# Point defects in crystals that contain chromium, with calculated maximum shift of a host atom and defect formation energy

Listed below are 17 point defects in crystals that contain chromium together with their maximum shift of a host atom and defect formation energy. The values come from PET-OMat-S calculations performed in UPET 0.3.1.

```json
[
  {"crystal": "ZrCr2N3", "crystal structure": "I4/mmm", "defect": "C interstitial, cell of 25 atoms", "max. shift of a host atom (Å)": 0.77, "defect formation energy (eV)": 2.364},
  {"crystal": "ZnCr2Se4", "crystal structure": "spinel", "defect": "Se vacancy, cell of 27 atoms", "max. shift of a host atom (Å)": 0.66, "defect formation energy (eV)": 2.755},
  {"crystal": "CrBe2", "crystal structure": "P6_3/mmc", "defect": "B interstitial, cell of 37 atoms", "max. shift of a host atom (Å)": 0.59, "defect formation energy (eV)": 2.657},
  {"crystal": "Cr2CdSe4", "crystal structure": "spinel", "defect": "Cd-on-Cr antisite, cell of 28 atoms", "max. shift of a host atom (Å)": 0.26, "defect formation energy (eV)": 0.919},
  {"crystal": "CrAgTe2", "crystal structure": "R3m", "defect": "Te vacancy (4-fold site), cell of 27 atoms", "max. shift of a host atom (Å)": 0.20, "defect formation energy (eV)": 2.439},
  {"crystal": "TiCrC2", "crystal structure": "R-3m", "defect": "Ti vacancy, cell of 27 atoms", "max. shift of a host atom (Å)": 0.20, "defect formation energy (eV)": 5.104},
  {"crystal": "Cr4AlCuS8", "crystal structure": "F-43m", "defect": "Cr vacancy, cell of 27 atoms", "max. shift of a host atom (Å)": 0.17, "defect formation energy (eV)": 3.213},
  {"crystal": "CrSi2", "crystal structure": "I4/mmm", "defect": "H interstitial, cell of 28 atoms", "max. shift of a host atom (Å)": 0.16, "defect formation energy (eV)": 1.200},
  {"crystal": "Cr2GeC", "crystal structure": "P6_3/mmc", "defect": "H interstitial, cell of 33 atoms", "max. shift of a host atom (Å)": 0.14, "defect formation energy (eV)": 1.175},
  {"crystal": "CrAuS2", "crystal structure": "R-3m", "defect": "H interstitial, cell of 33 atoms", "max. shift of a host atom (Å)": 0.09, "defect formation energy (eV)": 0.610},
  {"crystal": "ZrTiCrN3", "crystal structure": "P3m1", "defect": "Ti-on-Zr antisite, cell of 24 atoms", "max. shift of a host atom (Å)": 0.08, "defect formation energy (eV)": 0.013},
  {"crystal": "Cr2WP3", "crystal structure": "P-6m2", "defect": "W-on-Cr antisite, cell of 24 atoms", "max. shift of a host atom (Å)": 0.07, "defect formation energy (eV)": 0.488},
  {"crystal": "CrMoC2", "crystal structure": "P-3m1", "defect": "Mo-on-Cr antisite, cell of 36 atoms", "max. shift of a host atom (Å)": 0.05, "defect formation energy (eV)": 0.039},
  {"crystal": "Cr6InSi", "crystal structure": "Pm-3", "defect": "Si vacancy, cell of 31 atoms", "max. shift of a host atom (Å)": 0.05, "defect formation energy (eV)": 4.225},
  {"crystal": "CrMoCN", "crystal structure": "Pmm2", "defect": "Mo-on-Cr antisite, cell of 32 atoms", "max. shift of a host atom (Å)": 0.04, "defect formation energy (eV)": 0.013},
  {"crystal": "CrAlFe2", "crystal structure": "Heusler", "defect": "Cr-on-Fe antisite, cell of 32 atoms", "max. shift of a host atom (Å)": 0.04, "defect formation energy (eV)": 0.208},
  {"crystal": "TaV4Cr", "crystal structure": "F-43m", "defect": "Cr-on-V antisite, cell of 24 atoms", "max. shift of a host atom (Å)": 0.03, "defect formation energy (eV)": -0.113}
]
```

In general, the maximum shift of a host atom rises with the defect formation energy, though not in every case. One departure concerns the Si vacancy in Cr6InSi and the Cd-on-Cr antisite in Cr2CdSe4. The defect formation energy is 4.225 eV for the Si vacancy in Cr6InSi and 0.919 eV for the Cd-on-Cr antisite in Cr2CdSe4, while the maximum shift of a host atom is 0.05 Å and 0.26 Å respectively, so the maximum shift of a host atom of the Si vacancy in Cr6InSi is smaller despite the higher defect formation energy. A further exception is the Ti vacancy in TiCrC2 compared with the C interstitial in ZrCr2N3: the defect formation energy of the Ti vacancy in TiCrC2 is higher (5.104 eV against 2.364 eV), yet its maximum shift of a host atom is smaller (0.20 Å against 0.77 Å). Among the crystals listed, the Ti vacancy in TiCrC2 has the highest defect formation energy, at 5.104 eV, while the Cr-on-V antisite in TaV4Cr has the lowest, at -0.113 eV.